**The effective hole mass, formation energy, density and mean nearest-neighbour distance of crystals that contain tin**

The table lists the effective hole mass, formation energy, density and mean nearest-neighbour distance of 8 crystals that contain tin. All values were calculated with LDA in SIESTA.

```
crystal	structure	hole mass (mₑ)	formation energy (eV/atom)	density (g/cm³)	mean nearest-neighbour distance (Å)
Si10GeSn	Cm	0.2	0.0402	3.088	2.367
SnSe	Pnma	0.2	-0.4756	6.327	2.773
Ge3SnSe3S	Pm	0.3	-0.3392	5.583	2.561
TiSnCl6	Fm-3m	0.3	-1.5080	2.438	2.366
MgSn3O4	Pmm2	0.6	-1.7744	5.460	2.105
Sn5PbO8	P-1	1.0	-1.5444	6.801	2.097
CdSn5O6	Cm	1.1	-1.5301	6.666	2.191
ZnCdSn2O6	R3	2.3	-1.7932	7.160	2.051
```

The density tends to follow the effective hole mass. It is mostly higher where the effective hole mass is larger. Check TiSnCl6 and SnSe for yourself. TiSnCl6 has the larger effective hole mass (0.3 mₑ, against 0.2 mₑ for SnSe), yet its density (2.438 g/cm³) is lower than that of SnSe (6.327 g/cm³). ZnCdSn2O6 has the highest density in the table, at 7.160 g/cm³. TiSnCl6 has the lowest, at 2.438 g/cm³.